## Calculated values for crystals that contain barium: formation energy, band gap on the k-point mesh, net spin moment per atom and volume per atom

For 8 crystals that contain barium, the formation energy, band gap on the k-point mesh, net spin moment per atom and volume per atom were computed with VASP 6.6.1 using PBE+U. The values are collected in the table below. Gaps under 0.1 eV are given as zero.

```json
[
  {"crystal": "BaEu3Cl4F4", "structure": "P4mm", "formation energy (eV/atom)": -3.567, "gap on the k-point mesh (eV)": 2.8, "net moment per atom (μB)": 1.750, "volume per atom (Å³)": 21.30},
  {"crystal": "Ba3Eu2Nb4O15", "structure": "P-3m1", "formation energy (eV/atom)": -3.287, "gap on the k-point mesh (eV)": 0.8, "net moment per atom (μB)": 0.583, "volume per atom (Å³)": 14.50},
  {"crystal": "Ba2MnGaO5", "structure": "Ima2", "formation energy (eV/atom)": -2.597, "gap on the k-point mesh (eV)": 0.0, "net moment per atom (μB)": 0.446, "volume per atom (Å³)": 15.41},
  {"crystal": "Ba2NiOsO6", "structure": "P-3m1", "formation energy (eV/atom)": -2.231, "gap on the k-point mesh (eV)": 0.0, "net moment per atom (μB)": 0.400, "volume per atom (Å³)": 13.77},
  {"crystal": "Ba3TiV2O9", "structure": "P-3m1", "formation energy (eV/atom)": -3.090, "gap on the k-point mesh (eV)": 0.3, "net moment per atom (μB)": 0.133, "volume per atom (Å³)": 13.40},
  {"crystal": "BaV4Ag3O12", "structure": "Im-3", "formation energy (eV/atom)": -1.904, "gap on the k-point mesh (eV)": 0.0, "net moment per atom (μB)": 0.050, "volume per atom (Å³)": 11.29},
  {"crystal": "BaVFeF7", "structure": "C2", "formation energy (eV/atom)": -3.351, "gap on the k-point mesh (eV)": 2.2, "net moment per atom (μB)": 0.000, "volume per atom (Å³)": 14.24},
  {"crystal": "Ba2SrVO5", "structure": "I4/mcm", "formation energy (eV/atom)": -2.886, "gap on the k-point mesh (eV)": 1.4, "net moment per atom (μB)": 0.000, "volume per atom (Å³)": 17.27}
]
```

Within this set, BaV4Ag3O12 shows the highest formation energy and BaEu3Cl4F4 the lowest. The table shows a general tendency for the formation energy to decrease with increasing band gap on the k-point mesh, even if individual crystals depart from it. The tendency is not without exceptions. Thus Ba2SrVO5 has a larger band gap on the k-point mesh than Ba3Eu2Nb4O15 (1.4 eV against 0.8 eV), yet its formation energy is higher: −2.886 eV/atom compared with −3.287 eV/atom.